For 9 point defects in crystals that contain hafnium I computed the maximum gap near the Fermi level and maximum atomic spin moment with revPBE in SIESTA. The table gives the results. The geometries used here had been relaxed with PBEsol in advance.

```
crystal     crystal structure                        defect  max. gap near the Fermi level (eV)  max. spin moment of an atom (μB)
HfO2                 P4_2/nmc     Y-doped, cell of 24 atoms                               4.767                               0.1
ZrHfO4                  P-4m2  Hf vacancy, cell of 23 atoms                               2.967                               0.7
ZrHfSiGeO8                I-4  Hf vacancy, cell of 47 atoms                               4.004                               0.5
Hf3N2O3                  Cmcm    Nb-doped, cell of 32 atoms                               2.589                               0.7
Zr3HfO8                 P-4m2  Hf vacancy, cell of 47 atoms                               3.292                               0.7
Sr2HfTiO6                I4/m                       8.33% N                               1.945                               0.6
ZrHf3O8                  Pmm2    In-doped, cell of 24 atoms                               4.061                               0.1
ZrHf2TiO8                  Pm    Ta-doped, cell of 24 atoms                               3.170                               0.5
Hf2SiGeO8                 I-4    Nb-doped, cell of 24 atoms                               2.902                               0.8
```

Y-doped HfO2 has the largest maximum gap near the Fermi level in the table (4.767 eV), and Sr2HfTiO6 with 8.33% N has the smallest maximum gap near the Fermi level (1.945 eV). The maximum atomic spin moment and the maximum gap near the Fermi level tend to run against each other: a larger maximum atomic spin moment mostly comes with a smaller maximum gap near the Fermi level. One exception is the Hf vacancy in ZrHfO4: its maximum atomic spin moment is larger than that of Sr2HfTiO6 with 8.33% N (0.7 μB against 0.6 μB), yet its maximum gap near the Fermi level is larger (2.967 eV against 1.945 eV).